For 6 films that contain carbon, the table gives the work function and density of states near the Fermi level that GPAW 26.7.0 yields at the LDA level. The crystal structures stem from an earlier r2SCAN relaxation.

```
crystal	crystal structure	film	work function (eV)	DOS within 0.2 eV of the Fermi level (states/eV per atom)
ZrTiCN(110)	P4/mmm	9.0 Å	3.5	0.275
TaC(001)	rock salt	8.9 Å	3.9	0.310
TiTa2C3(001)	Immm	9.3 Å	4.4	0.351
Ta2NbC3(001)	Cmcm	8.9 Å	4.0	0.356
Si4SnC(100)	Imm2	5.4 Å	5.0	0.380
YNiC2(010)	Amm2	9.0 Å	4.5	0.418
```

Where the work function is larger, the density of states near the Fermi level is usually higher too. An exception is TiTa2C3(001), whose work function of 4.4 eV is larger than that of Ta2NbC3(001) (4.0 eV), while its density of states near the Fermi level, 0.351 states/eV per atom, is lower than that of Ta2NbC3(001), 0.356 states/eV per atom. The work function reaches its maximum for Si4SnC(100) (5.0 eV) and its minimum for ZrTiCN(110) (3.5 eV).